This page gathers maximum instantaneous d-shell moment, maximum lasting d-shell moment and quasiparticle mass enhancement for 11 crystals that contain nickel. None of these numbers are measured. They come from PBEsol+DMFT calculations run in w2dynamics. Before running these calculations, we relaxed all structures with r2SCAN. The calculations assume a paramagnet at 600 K.

```
crystal	max. instantaneous moment of a d shell (μB)	max. lasting moment of a d shell (μB)	mass enhancement
HfVNi4 (Pmmn)	1.875	0.154	1.3
VCrNi8 (P4/m)	2.348	1.000	1.7
VNi3 (I4/mmm)	1.907	0.250	1.4
Al2NiPt5 (I4/mmm)	1.042	0.451	1.6
Ni4Sn2BiSb (I4/mmm)	0.959	0.064	1.2
Ta2Al3Ni (P6_3/mmc)	0.990	0.048	1.1
SrTaNiAs2 (I-4m2)	0.991	0.082	1.1
Co3NiSi3Ge (R3)	1.326	0.080	1.2
AlNi (C2/m)	0.946	0.052	1.2
SrNi2Ge2 (I4/mmm)	0.982	0.071	1.2
NiSiGe (half-Heusler)	0.985	0.026	1.1
```

Crystals with a larger maximum instantaneous d-shell moment tend to have a larger maximum lasting d-shell moment as well, though not in every case. The tendency does not hold for HfVNi4 and Al2NiPt5. The maximum instantaneous d-shell moment of HfVNi4 is 1.875 μB and that of Al2NiPt5 is 1.042 μB, but the maximum lasting d-shell moment of HfVNi4 (0.154 μB) is smaller than that of Al2NiPt5 (0.451 μB). Averaged over the 3 crystals that contain vanadium, the maximum instantaneous d-shell moment is 2.043 μB, compared with 1.028 μB for the rest. VCrNi8 comes out on top in maximum instantaneous d-shell moment, at 2.348 μB, while AlNi sits at the bottom with 0.946 μB.